### The density of states near the Fermi level and formation energy of crystals that contain titanium

For 7 crystals that contain titanium, the table gives the density of states near the Fermi level and formation energy. These are calculated values, obtained with r2SCAN in GPAW 26.7.0. Only the mean atomic mass is not a calculated result. It is obtained from the chemical formula.

```
crystal	DOS within 0.2 eV of the Fermi level (states/eV per atom)	mean atomic mass (u)	formation energy (eV/atom)
TiTaPb2O6 (Fm-3m)	0.301	73.92	-2.395
Ti3CN2 (I4/mmm)	0.343	30.60	-1.654
Ti2NbN3 (Immm)	0.405	38.44	-1.665
TiNb2CN2 (P3m1)	0.446	45.62	-1.193
Ti2NbSi2Ge (P2/m)	0.458	52.91	-0.458
TiAl2Ru3 (P4/mmm)	0.641	67.51	-0.782
TiNb2CoCu6 (P4mm)	0.773	67.39	0.047
```

The formation energy and the density of states near the Fermi level tend to move in the same direction here, so crystals with a higher formation energy generally have a higher density of states near the Fermi level. The trend does not hold for Ti3CN2 and Ti2NbN3. With -1.654 eV/atom against -1.665 eV/atom, Ti3CN2 has the higher formation energy, and still its density of states near the Fermi level, at 0.343 states/eV per atom, is lower than that of Ti2NbN3, at 0.405 states/eV per atom. The mean formation energy is -0.817 eV/atom for the 4 crystals that contain niobium and -1.610 eV/atom for all others. In this table, TiNb2CoCu6 has the highest formation energy, at 0.047 eV/atom, and TiTaPb2O6 the lowest, at -2.395 eV/atom.